Here 8 films that contain cadmium are compared by their surface energy, minimum direct gap and electron affinity, each value calculated with PBEsol as implemented in GPAW.

\begin{tabular}{lrrrrr}
\hline
crystal & crystal structure & film & surface energy (J/m²) & minimum direct gap (eV) & electron affinity (eV) \\
\hline
Cd2HgTeS2(11-20) & P3m1 & 6.4 Å & 0.29 & 1.369 & 4.1 \\
Zn2Cd2TeSe3(010) & Cm & 10.5 Å & 0.25 & 1.409 & 4.1 \\
ZnCd2Te3(11-20) & P3m1 & 9.0 Å & 0.26 & 1.550 & 3.7 \\
ZnBe3Cd2Te3Se3(10-10) & P31m & 6.1 Å & 0.37 & 2.036 & 3.6 \\
MgCdSe2(11-20) & P3m1 & 6.4 Å & 0.41 & 2.175 & 3.8 \\
MgCdTe2(11-20) & P3m1 & 6.9 Å & 0.31 & 2.194 & 3.4 \\
CdZnS2(11-20) & R3m & 3.9 Å & 0.36 & 2.382 & 3.7 \\
MgCdS2(11-20) & P3m1 & 6.1 Å & 0.52 & 2.558 & 3.7 \\
\hline
\end{tabular}

If the rows are compared pairwise, the one with the larger minimum direct gap usually also has the higher surface energy. MgCdTe2(11-20) runs against this trend. Its minimum direct gap is larger than that of ZnBe3Cd2Te3Se3(10-10) (2.194 eV against 2.036 eV), yet its surface energy is lower (0.31 J/m² against 0.37 J/m²).

We find a further exception in CdZnS2(11-20) and MgCdSe2(11-20). Although CdZnS2(11-20) has the larger minimum direct gap of the two, 2.382 eV compared with 2.175 eV, its surface energy (0.36 J/m²) is lower than that of MgCdSe2(11-20) (0.41 J/m²). Reading down the column, MgCdS2(11-20) has the highest surface energy, 0.52 J/m², and Zn2Cd2TeSe3(010) the lowest, 0.25 J/m². The 5 crystals that contain tellurium have a mean surface energy of 0.30 J/m². The others average 0.43 J/m².